**Crystals of space group I4/mmm, with calculated net spin moments per atom**

The table below gives net spin moments per atom for 13 crystals of space group I4/mmm, calculated with SCAN using VASP. The crystal structures were relaxed beforehand with a different method, PBEsol. Keep in mind that the mean atomic mass is fixed by the formula alone and is not a calculated result.

```
crystal,net moment per atom (μB),mean atomic mass (u)
CrN,0.000,33
Hf2Ru3N5,0.000,73
Ba2CuI2Cl4,0.111,82
CeGa2Ag2,0.194,99
Ce2AsO2,0.199,77
Ba2NiI2Cl4,0.222,81
KFe2As2,0.482,60
Pr2CuO4,0.522,58
Pr2AuO4,0.555,78
SrFePbBi,0.783,140
HfCr2CN2,0.963,54
BaMn2Sb2,1.653,98
Gd2CuO4,2.022,63
```

The mean atomic mass is almost the same for CeGa2Ag2 (99 u) and BaMn2Sb2 (98 u), yet the net spin moment per atom differs clearly, 0.194 μB against 1.653 μB. Knowing the mean atomic mass of a crystal in this table tells you little about its net spin moment per atom.

Whether all of these crystals can be made is not something these calculations show. A few of them exist only on paper.